**A comparison of band gap, density and volume per atom across crystals that contain oxygen**

This table summarises the band gap, density and volume per atom of 12 crystals that contain oxygen. The values are not measured but were calculated with r2SCAN in VASP. The mean atomic mass given in the table is not a result of the calculations but follows directly from the formula.

| crystal | structure | band gap (eV) | density (g/cm³) | volume per atom (Å³) | mean atomic mass (u) |
|---|---|---|---|---|---|
| MgO | NiAs type | 5.38 | 3.57 | 9.361 | 20.2 |
| Sr2SiGeO6 | P4/mmm | 1.88 | 5.93 | 10.422 | 37.2 |
| Ti2NbWO8 | Immm | 0.00 | 6.30 | 10.997 | 41.7 |
| TaNbV2O8 | C222 | 0.00 | 5.72 | 12.178 | 42.0 |
| ZrNiO3 | R3c | 2.70 | 5.83 | 11.275 | 39.6 |
| Ba2SrPbO | P4/mmm | 0.00 | 6.10 | 31.893 | 117.1 |
| HfNb3O8 | C222 | 0.00 | 6.50 | 12.466 | 48.8 |
| TaO4 | P4/mcc | 0.00 | 7.72 | 10.534 | 49.0 |
| HfNbO4 | P-42_1m | 0.00 | 7.64 | 12.153 | 55.9 |
| SrLi2Ta2O7 | I4/mmm | 2.66 | 6.74 | 11.818 | 47.9 |
| Zn2CdHg3O6 | P3m1 | 0.00 | 8.51 | 15.292 | 78.4 |
| Zn4Cd3O7 | Imm2 | 0.44 | 6.18 | 13.645 | 50.8 |

The density is highest for Zn2CdHg3O6, at 8.51 g/cm³, and lowest for MgO, at 3.57 g/cm³. Crystals with a higher mean atomic mass tend, on the whole, to have a higher density as well. Ba2SrPbO departs from this tendency. Its mean atomic mass is higher than that of TaO4 (117.1 u against 49.0 u), yet its density is lower (6.10 g/cm³ against 7.72 g/cm³). Density is the mean atomic mass divided by the volume per atom. For Ba2SrPbO, the volume per atom is 31.893 Å³, against 10.534 Å³ for TaO4, and this larger volume more than offsets its heavier atoms. That is why Ba2SrPbO is the less dense crystal.